Each row of the table is one of 9 crystals of space group R-3m that contain oxygen, with its band gap, density and volume per atom as obtained from PBEsol calculations in Quantum ESPRESSO. Band gaps calculated with PBEsol are usually smaller than measured ones.

```
crystal      band gap (eV)  density (g/cm³)  volume per atom (Å³)
Cs2MgS2O6            4.800            4.095                  16.6
La4HfTi3O14          3.066            6.434                  12.9
ScAgO2               2.186            5.690                  13.5
Ba2SO                1.910            5.182                  25.9
K2Sn2O3              0.969            4.113                  21.0
CuRhO2               0.644            7.136                  11.5
CoNiO2               0.000            6.679                   9.3
CoPdO2               0.000            8.101                  10.1
CoPtO2               0.000           11.788                  10.1
```

For Cs2MgS2O6 the density is 4.095 g/cm³, and for K2Sn2O3 it is 4.113 g/cm³, which is almost the same. The band gap, on the other hand, is 4.800 eV for Cs2MgS2O6 and 0.969 eV for K2Sn2O3. The band gap mostly runs against the density, so that a higher density tends to come with a smaller band gap. One exception is La4HfTi3O14 compared with K2Sn2O3: its density is higher, 6.434 g/cm³ against 4.113 g/cm³, but its band gap of 3.066 eV is larger than the 0.969 eV of K2Sn2O3. Among the crystals, 3 contain cobalt. Their mean band gap is 0.000 eV, compared with 2.262 eV for the remaining ones.